The table lists the bulk modulus and Debye temperature of 12 crystals that contain calcium. All values were calculated with PET-OMAD-S in UPET 0.3.1.

| crystal | bulk modulus (GPa) | elastic Debye temperature (K) |
|---|---|---|
| CaNbO3 (cubic perovskite) | 191 | 520.2 |
| CaRh2Si2 (I4/mmm) | 125 | 446.0 |
| CaPd2P2 (Fmmm) | 120 | 373.5 |
| CaCu2Si2 (I4/mmm) | 96 | 472.2 |
| CaGeBH (P3m1) | 81 | 608.4 |
| CaCN2 (R-3m) | 71 | 363.9 |
| CaCd2Sb2 (P-3m1) | 44 | 190.9 |
| CaHg (CsCl type) | 39 | 189.2 |
| Ca2Mg4Bi3P (P3m1) | 39 | 239.5 |
| Ca3MgGe2 (Pn-3m) | 37 | 282.9 |
| Sr3Ca3ZnAu2Hg (Amm2) | 32 | 168.6 |
| Ca2SbI (R-3m) | 27 | 200.8 |

The bulk modulus is highest for CaNbO3, with 191 GPa. It is lowest for Ca2SbI, with 27 GPa. Where the Debye temperature is higher, the bulk modulus is mostly higher too.

Compare CaGeBH with CaRh2Si2. The Debye temperature of CaGeBH is higher, at 608.4 K versus 446.0 K. Its bulk modulus, at 81 GPa versus 125 GPa, is lower all the same. Likewise, Ca3MgGe2 has a higher Debye temperature than CaCd2Sb2, at 282.9 K compared with 190.9 K. Its bulk modulus of 37 GPa is nevertheless lower than the 44 GPa of CaCd2Sb2.